## Table of density, volume per atom and formation energy: crystals of space group P-6m2

The density, volume per atom and formation energy of 9 crystals of space group P-6m2 were computed with VASP 6.6.1, using PBEsol, and are shown in the following table. One column, the mean atomic mass, comes from the formula rather than from the calculations.

| crystal | density (g/cm³) | volume per atom (Å³) | formation energy (eV/atom) | mean atomic mass (u) |
|---|---|---|---|---|
| K10BrN3 | 1.7 | 35.740 | 0.1610 | 36.64 |
| Na6BiAs | 3.2 | 27.589 | -0.3758 | 52.73 |
| ScNi2Se3F | 6.5 | 15.167 | -1.1518 | 59.75 |
| Al5CuRu4 | 7.3 | 13.721 | -0.3868 | 60.27 |
| La2GaNi8Cu | 8.6 | 14.168 | -0.3381 | 73.39 |
| Sc2GaInSe6 | 4.9 | 25.221 | -0.8976 | 74.83 |
| CuHg4As3 | 10.2 | 22.099 | 0.2399 | 136.33 |
| Ag4Bi3Sb | 10.1 | 24.332 | 0.0686 | 147.52 |
| CoRe6Mo | 18.7 | 14.143 | 0.0634 | 159.02 |

There is a tendency for the volume per atom to be smaller when the density is higher. The tendency does not hold for CuHg4As3 and Al5CuRu4. With 10.2 g/cm³ against 7.3 g/cm³, CuHg4As3 has the higher density, but with 22.099 Å³ against 13.721 Å³, its volume per atom is larger. CuHg4As3 has the larger volume per atom and still the higher density. The heavier atoms explain this fully: 136.33 u on average for CuHg4As3, against 60.27 u for Al5CuRu4. With density given by mean atomic mass over volume per atom, the mass difference wins. We also find the tendency broken for Ag4Bi3Sb relative to ScNi2Se3F. Even though the density of Ag4Bi3Sb is higher (10.1 g/cm³, against 6.5 g/cm³ for ScNi2Se3F), the computed volume per atom of Ag4Bi3Sb, 24.332 Å³, is larger than the 15.167 Å³ obtained for ScNi2Se3F. Why is Ag4Bi3Sb denser than ScNi2Se3F when its volume per atom is larger? Density is the mean atomic mass divided by the volume per atom, and the mean atomic mass of Ag4Bi3Sb is 147.52 u, compared with 59.75 u for ScNi2Se3F. The heavier atoms more than make up for the larger volume. Averaged over the 3 crystals that contain copper, the volume per atom is 16.663 Å³. The remaining crystals give a mean of 23.699 Å³.